Densities of states near the Fermi level in crystals that contain niobium, calculated values

Below are 10 crystals that contain niobium. The columns give their densities of states near the Fermi level. These values come from LDA calculations in GPAW. A separate relaxation with r2SCAN gave the crystal structures. The mean atomic mass is not a calculated result. It follows from the formula.

| crystal | structure | DOS within 0.2 eV of the Fermi level (states/eV per atom) | mean atomic mass (u) |
|---|---|---|---|
| Nb2AlC | P6_3/mmc | 0.404 | 56.20 |
| ZrNbPb2O6 | P4/mmm | 0.449 | 69.45 |
| Nb3Sn | Cu3Au type | 1.028 | 99.36 |
| TaNb4CN4 | Amm2 | 0.334 | 62.06 |
| Hf3Nb3C4 | P3m1 | 0.630 | 86.22 |
| BaSrZrNbO6 | F-43m | 0.209 | 50.51 |
| TaNb2CN2 | I4mm | 0.435 | 67.80 |
| HfTa2NbC4 | Cm | 0.308 | 85.17 |
| TiTaNb2Ru4 | Amm2 | 0.970 | 102.36 |
| NbNF | Pmn2_1 | 0.396 | 41.97 |

- Crystals with a higher mean atomic mass mostly have a higher density of states near the Fermi level as well. This is a tendency, not a strict rule.
- Compare HfTa2NbC4 with Nb2AlC. The mean atomic mass is higher for HfTa2NbC4, at 85.17 u against 56.20 u. The density of states near the Fermi level of HfTa2NbC4, 0.308 states/eV per atom, is nevertheless lower than that of Nb2AlC, 0.404 states/eV per atom.
- The density of states near the Fermi level ranges from 0.209 states/eV per atom to 1.028 states/eV per atom. The low end is BaSrZrNbO6. The high end is Nb3Sn.

Calculations of this kind do not show whether all of these crystals can be made. Some exist only on paper.